The table lists the band gaps of 11 crystals of space group R3m, calculated with WC in ABINIT 10.8.3. The geometries come from an earlier relaxation with PBEsol. The column for mean atomic mass is derived from the formula rather than from the calculations.

```json
[
  {"crystal": "Li3Hf2Ir3B", "band gap (eV)": 0.00, "mean atomic mass (u)": 107},
  {"crystal": "Li3Zr2Ir3B", "band gap (eV)": 0.00, "mean atomic mass (u)": 88},
  {"crystal": "HfVSiC", "band gap (eV)": 0.00, "mean atomic mass (u)": 67},
  {"crystal": "Al2SbAs", "band gap (eV)": 0.39, "mean atomic mass (u)": 63},
  {"crystal": "AlInO3", "band gap (eV)": 2.16, "mean atomic mass (u)": 38},
  {"crystal": "ZnAlGaO4", "band gap (eV)": 1.88, "mean atomic mass (u)": 32},
  {"crystal": "MgScGaO4", "band gap (eV)": 3.21, "mean atomic mass (u)": 29},
  {"crystal": "KCNO", "band gap (eV)": 4.62, "mean atomic mass (u)": 20},
  {"crystal": "SiC", "band gap (eV)": 1.78, "mean atomic mass (u)": 20},
  {"crystal": "NaCNO", "band gap (eV)": 4.53, "mean atomic mass (u)": 16},
  {"crystal": "LiCNO", "band gap (eV)": 4.72, "mean atomic mass (u)": 12}
]
```

The series LiCNO 4.72 eV, NaCNO 4.53 eV, KCNO 4.62 eV differs only in one element, taken from successive rows of the same group. The band gap does not follow a steady trend along it. There is a tendency for the mean atomic mass to be lower where the band gap is larger. AlInO3 and SiC go against this tendency. The band gap of AlInO3 is larger (2.16 eV against 1.78 eV), while its mean atomic mass is higher: 38 u against 20 u. The 3 crystals that contain nitrogen have a mean band gap of 4.62 eV, compared with 1.18 eV for the others.

The band gaps given here come from WC, which usually gives smaller values than measurement.